Young's modulus, transverse speed of sound and longitudinal speed of sound for a set of crystals that contain aluminium

Calculations with SevenNet-l3i5 in SevenNet gave the Young's modulus, transverse speed of sound and longitudinal speed of sound of the 15 crystals that contain aluminium in this table.

```json
[
  {"crystal": "NaAlO2", "structure": "R-3m", "Young's modulus (GPa)": 216.8, "transverse speed of sound (km/s)": 5.002, "longitudinal speed of sound (km/s)": 8.594},
  {"crystal": "MgSc2ZnAl2O8", "structure": "Imm2", "Young's modulus (GPa)": 200.8, "transverse speed of sound (km/s)": 4.464, "longitudinal speed of sound (km/s)": 8.239},
  {"crystal": "Al2Ga2GeO8", "structure": "Cm", "Young's modulus (GPa)": 205.6, "transverse speed of sound (km/s)": 4.139, "longitudinal speed of sound (km/s)": 7.517},
  {"crystal": "Hf3Nb3Al6C10", "structure": "P-3m1", "Young's modulus (GPa)": 293.9, "transverse speed of sound (km/s)": 4.051, "longitudinal speed of sound (km/s)": 7.125},
  {"crystal": "Mg2AlGa3O8", "structure": "R-3m", "Young's modulus (GPa)": 196.4, "transverse speed of sound (km/s)": 4.028, "longitudinal speed of sound (km/s)": 7.567},
  {"crystal": "Al2Ga3InN6", "structure": "Pm", "Young's modulus (GPa)": 216.6, "transverse speed of sound (km/s)": 3.993, "longitudinal speed of sound (km/s)": 7.208},
  {"crystal": "Al4Co2RhRu", "structure": "I4/mmm", "Young's modulus (GPa)": 216.1, "transverse speed of sound (km/s)": 3.405, "longitudinal speed of sound (km/s)": 6.639},
  {"crystal": "Al6CoCu2Ag", "structure": "P3m1", "Young's modulus (GPa)": 92.3, "transverse speed of sound (km/s)": 2.633, "longitudinal speed of sound (km/s)": 5.551},
  {"crystal": "Al3CuIr", "structure": "P3m1", "Young's modulus (GPa)": 125.5, "transverse speed of sound (km/s)": 2.530, "longitudinal speed of sound (km/s)": 5.322},
  {"crystal": "Al2NiRu", "structure": "P4/mmm", "Young's modulus (GPa)": 114.8, "transverse speed of sound (km/s)": 2.466, "longitudinal speed of sound (km/s)": 5.795},
  {"crystal": "Al4CoNiPd2", "structure": "I4mm", "Young's modulus (GPa)": 89.0, "transverse speed of sound (km/s)": 2.152, "longitudinal speed of sound (km/s)": 5.298},
  {"crystal": "AlIn4SbAs4", "structure": "Cm", "Young's modulus (GPa)": 55.7, "transverse speed of sound (km/s)": 2.042, "longitudinal speed of sound (km/s)": 3.931},
  {"crystal": "Al7Ni5Pt2", "structure": "P2/m", "Young's modulus (GPa)": 85.2, "transverse speed of sound (km/s)": 1.934, "longitudinal speed of sound (km/s)": 5.074},
  {"crystal": "Al2In2Sb3As", "structure": "Pmm2", "Young's modulus (GPa)": 45.9, "transverse speed of sound (km/s)": 1.898, "longitudinal speed of sound (km/s)": 3.760},
  {"crystal": "AlInSbN", "structure": "R3m", "Young's modulus (GPa)": 40.5, "transverse speed of sound (km/s)": 1.678, "longitudinal speed of sound (km/s)": 3.987}
]
```

At 293.9 GPa, the Young's modulus of Hf3Nb3Al6C10 is the highest. At 40.5 GPa, that of AlInSbN is the lowest. Crystals with a higher Young's modulus mostly have a higher transverse speed of sound. An exception: Al2Ga3InN6 has a higher Young's modulus than MgSc2ZnAl2O8 (216.6 GPa against 200.8 GPa), and still its transverse speed of sound of 3.993 km/s is lower than that of MgSc2ZnAl2O8, 4.464 km/s. Compare Al4Co2RhRu with Mg2AlGa3O8 as well. The Young's modulus of Al4Co2RhRu is higher (216.1 GPa versus 196.4 GPa), while its transverse speed of sound is lower (3.405 km/s versus 4.028 km/s), which is another exception. NaAlO2 and Al4Co2RhRu nearly match in Young's modulus (216.8 GPa, 216.1 GPa). In transverse speed of sound they clearly do not (5.002 km/s, 3.405 km/s). Those that contain antimony, 3 in all, average 47.4 GPa in Young's modulus. The remaining crystals average 171.1 GPa.